### Lattice parameter c, net spin moment per atom and lattice parameter b of crystals of space group P2/m

The lattice parameter c, net spin moment per atom and lattice parameter b of 9 crystals of space group P2/m are given below. Each value is a calculated result. The calculations used PBE+D3(BJ) in the unnamed code.

```
crystal,c (Å),net moment per atom (μB),b (Å)
VSnTe4,7.36,0.00,3.744
VGaTe4,7.27,0.00,3.351
VSnSe4,6.67,0.00,3.531
TiVTe4,6.35,0.21,3.646
VPtSe4,6.29,0.20,3.569
VPtS4,5.98,0.18,3.407
ZrVS4,5.94,0.17,3.420
CoNiO4,4.88,0.17,2.814
FeCoO4,4.85,0.50,2.807
```

Crystals with a larger net spin moment per atom mostly have a smaller lattice parameter c. This is a tendency, not a strict rule. TiVTe4 and CoNiO4 go against this tendency. TiVTe4 has the larger net spin moment per atom, 0.21 μB against 0.17 μB. Yet its lattice parameter c is larger, 6.35 Å against 4.88 Å. VPtSe4 and ZrVS4 likewise go against the tendency. The net spin moment per atom of VPtSe4 (0.20 μB) is larger than that of ZrVS4 (0.17 μB). Even so, the lattice parameter c of VPtSe4 (6.29 Å) is larger than that of ZrVS4 (5.94 Å). The 3 crystals that contain tellurium have a mean net spin moment per atom of 0.07 μB. The remaining crystals average 0.20 μB.